Computed values of band gap and electron affinity for films that contain aluminium

For 6 films that contain aluminium, the band gap and electron affinity were calculated with revPBE+D3(BJ), using SIESTA, and the results are collected in the following table. The crystal structures had been relaxed with PBEsol before these calculations were made.

| crystal | crystal structure | film | band gap (eV) | electron affinity (eV) |
|---|---|---|---|---|
| AlGa2AsP2(010) | Cm | 5.9 Å | 0.4 | 4.8 |
| Al3In2As2P3(11-20) | R3m | 6.1 Å | 0.6 | 4.7 |
| GaAlSb2(11-20) | R3m | 8.7 Å | 0.7 | 3.8 |
| AlGaInN3(100) | P2_1 | 4.9 Å | 0.9 | 3.9 |
| AlB2N3(11-20) | P3m1 | 8.2 Å | 2.2 | 2.9 |
| LiAlO2(001) | P4_12_12 | 4.7 Å | 3.6 | 2.4 |

As a rule, though not without exceptions, the electron affinity is smaller for those crystals whose band gap is larger. An exception to this is found in AlGaInN3(100) and GaAlSb2(11-20). The band gap of AlGaInN3(100) is larger (0.9 eV against 0.7 eV), yet its electron affinity is larger, at 3.9 eV compared with 3.8 eV.